Here we look at 15 point defects in crystals that contain germanium. The table shows their distance to the site's neighbours, change in volume per atom and maximum gap near the Fermi level. We calculated these values with PBE, using VASP.

\begin{tabular}{lrrrrr}
\hline
crystal & crystal structure & defect & mean distance to neighbours (Å) & change in volume (\%) & max. gap near the Fermi level (eV) \\
\hline
Si9Ge & I-4 & Bi-doped, cell of 40 atoms & 2.682 & 1.4 & 0.5 \\
Si7Ge3 & C2 & Sn-doped, cell of 30 atoms & 2.569 & 1.6 & 0.6 \\
TiPtGe & half-Heusler & Co-doped, cell of 24 atoms & 2.468 & -1.9 & 0.8 \\
SiGe & zinc blende & 12.5\% Ga & 2.444 & 1.1 & 0.3 \\
Si3Ge3N8 & P-6 & Ce-doped, cell of 28 atoms & 2.145 & 6.6 & 1.3 \\
TiGe2SnO6 & R3m & Hf-doped, cell of 40 atoms & 2.092 & 1.9 & 1.5 \\
Si2GeN4 & Pm & 25\% Sb & 2.084 & 7.9 & 0.7 \\
Si5Ge2 & Imma & 12.5\% C & 2.062 & -4.4 & 0.5 \\
SiGeO4 & Cmmm & 25\% Sb & 2.051 & 8.8 & 1.3 \\
GeSnO4 & I4\_1md & 16.7\% Sb & 2.040 & 1.1 & 0.4 \\
GeSn3O8 & Cmmm & Ga-doped, cell of 24 atoms & 2.025 & -1.6 & 0.9 \\
Si3Ge9N16 & P1 & Sn-doped, cell of 28 atoms & 2.016 & 2.5 & 2.4 \\
Zr3GeO8 & I-42m & Ta-doped, cell of 24 atoms & 1.975 & -0.5 & 3.5 \\
Si5GeN8 & Pm & 6.25\% O & 1.886 & 1.8 & 2.4 \\
Hf2SiGeO8 & I-4 & 12.5\% N & 1.835 & 1.7 & 2.7 \\
\hline
\end{tabular}

The maximum gap near the Fermi level is largest for Ta-doped Zr3GeO8. Its value is 3.5 eV. The maximum gap near the Fermi level is smallest for SiGe with 12.5% Ga. Its value is 0.3 eV. The distance to the site's neighbours and the maximum gap near the Fermi level tend to move in opposite directions. Where the distance to the site's neighbours is larger, the maximum gap near the Fermi level is usually smaller. A few crystals may not follow this. Be careful with this trend. For Co-doped TiPtGe, the distance to the site's neighbours is 2.468 Å and the maximum gap near the Fermi level is 0.8 eV. For GeSnO4 with 16.7% Sb, the distance to the site's neighbours is 2.040 Å and the maximum gap near the Fermi level is 0.4 eV. Here the larger distance to the site's neighbours comes with a maximum gap near the Fermi level that is larger. Compare GeSnO4 with 16.7% Sb and Sn-doped Si3Ge9N16. Their distance to the site's neighbours is almost the same, 2.040 Å and 2.016 Å. Their maximum gap near the Fermi level is clearly different, 0.4 eV and 2.4 eV.